Effective hole mass and effective electron mass of crystals that contain selenium

Calculated values (WC, SIESTA) of the effective hole mass and effective electron mass for 13 crystals that contain selenium follow. Relaxation of the structures was done first, with PBE. The formula alone determines the mean atomic mass given in the table. Whether each of these crystals can be made is not shown by such calculations. Some of them exist only on paper.

| crystal | hole mass (mₑ) | mean atomic mass (u) | electron mass (mₑ) |
|---|---|---|---|
| Mg3TeSeS (P3m1) | 0.460 | 52 | 0.204 |
| Al2Ga2Se3S3 (P1) | 1.377 | 53 | 0.226 |
| Mg6ZnSe7 (R-3m) | 0.683 | 55 | 0.311 |
| Zn2CdSeS2 (P3m1) | 0.332 | 64 | 0.108 |
| AlGaSe3 (Cc) | 1.173 | 67 | 0.175 |
| MgZn3Se4 (P3m1) | 0.299 | 67 | 0.111 |
| MgZnCd2Se4 (I-4) | 0.259 | 79 | 0.101 |
| Zn2PbSeS2 (P3m1) | 1.812 | 80 | 1.232 |
| In8TeSeS6 (Cm) | 0.810 | 82 | 0.432 |
| Zn5Te3Se2 (R3m) | 0.197 | 87 | 0.078 |
| MgCd2Te2Se (P3m1) | 0.208 | 97 | 0.088 |
| Cd4PbSe5 (Imm2) | 1.798 | 105 | 0.683 |
| Pb3SeS2 (Imm2) | 0.145 | 127 | 0.145 |

Of all entries, Zn2PbSeS2 has the largest effective hole mass, at 1.812 mₑ, and Pb3SeS2 the smallest, at 0.145 mₑ. The tendency is clear but not strict: a larger effective hole mass usually means a larger effective electron mass. The tendency fails for MgZnCd2Se4 and Pb3SeS2. Although MgZnCd2Se4 has the larger effective hole mass (0.259 mₑ against 0.145 mₑ), its effective electron mass is smaller (0.101 mₑ against 0.145 mₑ). Averaged over the 3 crystals that contain lead, the effective hole mass is 1.252 mₑ. For the remaining crystals it is 0.580 mₑ. Nearly equal effective hole mass does not mean nearly equal effective electron mass. For Zn2PbSeS2 and Cd4PbSe5 the effective hole mass is 1.812 mₑ and 1.798 mₑ, the effective electron mass 1.232 mₑ and 0.683 mₑ.